### Computed mean nearest-neighbour distance and formation energy of crystals of space group Cm

We calculated the mean nearest-neighbour distance and formation energy of 11 crystals of space group Cm with PBEsol in GPAW 26.7.0. The table reports the results.

| crystal | mean nearest-neighbour distance (Å) | formation energy (eV/atom) |
|---|---|---|
| SiGe6Sn4C | 2.310 | 0.2346 |
| NaLiMn3Te4 | 2.731 | -0.1884 |
| Ta3AlCo6Ir2 | 2.413 | -0.2637 |
| AlGaInAs3 | 2.484 | -0.3065 |
| Ta2W4C5N | 2.184 | -0.3580 |
| Tl2Cu2Br3Cl3 | 2.518 | -0.6505 |
| Ca2Si2As2PBr3 | 2.526 | -0.7050 |
| Na4Sb3Br3 | 2.805 | -0.7991 |
| MgZnCd2S4 | 2.402 | -0.8670 |
| Hf4TeSe7 | 2.669 | -1.2596 |
| Zr5Hf2CN6 | 2.252 | -1.8257 |

At 2.805 Å, the mean nearest-neighbour distance of Na4Sb3Br3 is the largest in the table. At the other end stands Ta2W4C5N, with 2.184 Å. No clear trend links the formation energy to the mean nearest-neighbour distance here.